## Crystals of space group I4_1/amd: volume per atom and density

What follows is a table of volume per atom and density for 10 crystals of space group I4_1/amd, computed with revPBE in VASP. Keep in mind that the mean atomic mass is simply worked out from the formula.

| crystal | volume per atom (Å³) | density (g/cm³) | mean atomic mass (u) |
|---|---|---|---|
| Pt | 17.4 | 18.6 | 195.08 |
| Ge | 19.7 | 6.1 | 72.63 |
| Sn | 29.0 | 6.8 | 118.71 |
| Pd | 17.2 | 10.3 | 106.42 |
| Ni | 12.2 | 8.0 | 58.69 |
| Li | 20.9 | 0.6 | 6.94 |
| Co | 11.5 | 8.5 | 58.93 |
| Au | 20.1 | 16.2 | 196.97 |
| HfSiO4 | 11.1 | 6.7 | 45.10 |
| Cu | 13.6 | 7.7 | 63.55 |

Mostly, the crystals with a higher mean atomic mass also show a higher density. Against the tendency, Ge and Ni stand the other way round in density: Ge has the higher mean atomic mass (72.63 u vs. 58.69 u), but a density of 6.1 g/cm³, which is lower than 8.0 g/cm³. With 19.7 Å³ per atom against 12.2 Å³, the atoms of Ge are spread out more than those of Ni. That explains why Ge is the less dense crystal even though its atoms are heavier. The same thing happens with Sn and Co. Although Sn has a higher mean atomic mass (118.71 u vs. 58.93 u), its density is lower, with 6.8 g/cm³ for Sn against 8.5 g/cm³ for Co. Although its atoms are heavier, Sn is less dense than Co, because they take up more room: 29.0 Å³ per atom against 11.5 Å³. Density is mean atomic mass over volume per atom, so the extra space outweighs the extra mass. For Li the density is 0.6 g/cm³, the lowest in the set, whereas Pt reaches 18.6 g/cm³, the highest.